### Calculated Poisson's ratio, bulk modulus and Young's modulus of crystals that contain hafnium

In the table, 8 crystals that contain hafnium are given with their Poisson's ratio, bulk modulus and Young's modulus, which were obtained from PET-OMat-S+D3(BJ) calculations in UPET 0.3.1. The mean atomic mass is not a calculated result but follows from the formula.

```
crystal                Poisson's ratio  bulk modulus (GPa)  Young's modulus (GPa)  mean atomic mass (u)
HfPtSi (half-Heusler)            0.310                 166                  190.0                133.89
Hf3Si3As8 (C2)                   0.308                  67                   77.3                 87.08
ZrHfCl8 (P2)                     0.273                  11                   15.4                 55.33
Hf2Sn2Se5S3 (Cm)                 0.255                  36                   53.2                 90.45
HfNiSi (half-Heusler)            0.254                 166                  244.6                 88.42
HfSn2S6 (C2/m)                   0.253                  39                   58.5                 67.59
Hf2SnSe3S3 (Cm)                  0.251                  39                   58.1                 89.86
ZrHf2PtS8 (P-1)                  0.238                  46                   73.0                 74.98
```

In general, the Young's modulus is higher where the bulk modulus is higher. The mean bulk modulus is 133 GPa for the 3 crystals that contain silicon and 34 GPa for all others.